Each of the 8 crystals that contain molybdenum in this table comes with its shear modulus, formation energy and transverse speed of sound, as calculated with r2SCAN in GPAW 26.7.0.

```
crystal    structure  shear modulus (GPa)  formation energy (eV/atom)  transverse speed of sound (km/s)
MoSi2         I4/mmm               193.75                       −0.46                              5.56
VMoSi2Ge2       Aem2               147.44                       −0.24                              4.61
WMo        CsCl type               142.87                       −0.01                              3.12
WMo             Cmmm               141.50                        0.00                              3.11
VMoGe4          Cmme               130.24                       −0.11                              3.99
NbAl6Mo         Cmmm               101.32                       −0.40                              4.62
Zn6Mo          Fm-3m                50.98                       −0.04                              2.64
Cd6Mo          Fm-3m                38.21                        0.12                              2.11
```

Crystals with a higher transverse speed of sound tend to have a higher shear modulus as well, though not in every case. Not every crystal fits. NbAl6Mo has a transverse speed of sound of 4.62 km/s and WMo (CsCl type) one of 3.12 km/s, so the transverse speed of sound of NbAl6Mo is higher. Yet the shear modulus of NbAl6Mo is lower: 101.32 GPa against 142.87 GPa. MoSi2 has the highest shear modulus in the table, at 193.75 GPa, and Cd6Mo the lowest, at 38.21 GPa.